Selenium-doped crystals that contain nitrogen and their substitution energy and maximum gap near the Fermi level

This table covers 8 selenium-doped crystals that contain nitrogen. For each, it gives the substitution energy and maximum gap near the Fermi level. We calculated them with PBEsol in Quantum ESPRESSO 7.5.

| crystal | crystal structure | defect | substitution energy (eV) | max. gap near the Fermi level (eV) |
|---|---|---|---|---|
| BeSiN2 | Pna2_1 | Se-doped, cell of 64 atoms | 6.953 | 3.20 |
| AlGa4N5 | I-4 | Se-doped, cell of 30 atoms | 3.317 | 1.81 |
| Si3Ge3N8 | R3 | Se-doped, cell of 28 atoms | 4.575 | 1.46 |
| Sc4In3N7 | C2/m | Se-doped, cell of 28 atoms | 2.870 | 1.28 |
| AlN | wurtzite | Se-doped, +0.75% biaxial strain in the (0001) plane, cell of 36 atoms | 5.699 | 3.41 |
| Ga3AlN4 | P3m1 | Se-doped, cell of 32 atoms | 4.101 | 1.32 |
| Ga4InN5 | I-4 | Se-doped, cell of 30 atoms | 2.163 | 0.85 |
| Si2GeN4 | P2_1/m | Se-doped, cell of 28 atoms | 4.750 | 1.38 |

The maximum gap near the Fermi level ranges from 0.85 eV for Se-doped Ga4InN5 to 3.41 eV for Se-doped AlN. There is a trend between the maximum gap near the Fermi level and the substitution energy. Crystals with a larger maximum gap near the Fermi level mostly show a higher substitution energy. Se-doped AlGa4N5 and Se-doped Si2GeN4 go against this trend. Se-doped AlGa4N5 has the larger maximum gap near the Fermi level of the two, 1.81 eV against 1.38 eV. Yet its substitution energy is lower: 3.317 eV against 4.750 eV. We can split the table in two. The 3 crystals that contain gallium average 1.33 eV in maximum gap near the Fermi level. The others average 2.15 eV.

Only neutral defects are considered. The energies are for atoms exchanged with the pure elements.